### Table of mean nearest-neighbour distance and density for a set of crystals of space group Pmm2

The table below lists the mean nearest-neighbour distance and density of 9 crystals of space group Pmm2, as calculated with rev-vdW-DF2 in VASP 6.6.1. The mean atomic mass is included for reference. It is obtained from the formula and does not depend on the calculations.

```
crystal    mean nearest-neighbour distance (Å)  density (g/cm³)  mean atomic mass (u)
GaB7Sb4N4                                 1.67              4.3                  43.0
VWMo2S8                                   2.39              5.4                  56.9
ReMoSeS3                                  2.42              7.0                  76.2
GaB7As4N4                                 1.63              3.8                  31.3
Nb2WMoSe8                                 2.56              7.2                  91.4
TiWMo2S8                                  2.41              5.2                  56.7
SnPb3S4                                   2.88              6.9                 108.6
GaB7P4N4                                  1.60              2.7                  20.3
Nb3MoSe8                                  2.58              6.5                  83.9
```

On the whole, density and mean atomic mass move in the same direction across the table, although individual crystals depart from this. The comparison of ReMoSeS3 with SnPb3S4 runs against this tendency. Although the density of ReMoSeS3 is higher, at 7.0 g/cm³ compared with 6.9 g/cm³, its mean atomic mass of 76.2 u is lower than the 108.6 u of SnPb3S4. The highest density in the table belongs to Nb2WMoSe8 (7.2 g/cm³), the lowest to GaB7P4N4 (2.7 g/cm³).